### Table of shear modulus, elastic constant C13 and volume per atom for crystals that contain tantalum

The table lists the shear modulus, elastic constant C13 and volume per atom of 20 crystals that contain tantalum, calculated with PET-MAD-S 1.6 in UPET.

| crystal | structure | shear modulus (GPa) | C13 (GPa) | volume per atom (Å³) |
|---|---|---|---|---|
| Ta5VC6 | P-3m1 | 152.03 | 178.2 | 10.7 |
| TaSiC2 | P-4m2 | 85.84 | 159.3 | 12.2 |
| Ti2Ta2VC5 | R-3m | 159.25 | 156.5 | 10.3 |
| TaVSi | P3m1 | 34.36 | 151.2 | 15.6 |
| TaRu11 | R32 | 132.58 | 138.1 | 13.9 |
| Ta2WCN2 | P-6m2 | 181.97 | 122.0 | 10.8 |
| TaSnC2 | P6_3mc | 69.16 | 117.8 | 15.1 |
| Ta2NbN3 | P-6 | 167.94 | 115.7 | 11.5 |
| TaMoC2 | P-6m2 | 161.94 | 112.3 | 11.0 |
| Ta2MoN3 | P-6m2 | 166.75 | 110.9 | 10.5 |
| TaNbVN3 | P-6 | 158.00 | 110.5 | 10.8 |
| TaNb2CN2 | P3m1 | 184.98 | 110.1 | 11.1 |
| TaPdGe | P4/nmm | 19.62 | 109.3 | 16.7 |
| TiTaAl2 | P4/mmm | 47.87 | 101.4 | 16.3 |
| TaAlRu2 | P4/mmm | 119.55 | 93.9 | 14.6 |
| TiTaNbAl5 | P4/mmm | 51.68 | 82.5 | 16.4 |
| TaNb3N4 | P-6m2 | 182.81 | 74.4 | 10.7 |
| Hf2Ta3C5 | I4/mmm | 153.33 | 72.1 | 11.6 |
| TaNbS2F4 | P4/mmm | 42.45 | 18.2 | 19.4 |
| TaNbS8 | P422 | 56.17 | 9.8 | 18.8 |

No crystal in the table exceeds the shear modulus of TaNb2CN2 (184.98 GPa), and none falls below that of TaPdGe (19.62 GPa). On the whole, the volume per atom falls as the shear modulus rises, though not in every case. An exception is TaNb2CN2: its shear modulus is higher than that of Ti2Ta2VC5 (184.98 GPa against 159.25 GPa), yet its volume per atom is larger (11.1 Å³ against 10.3 Å³).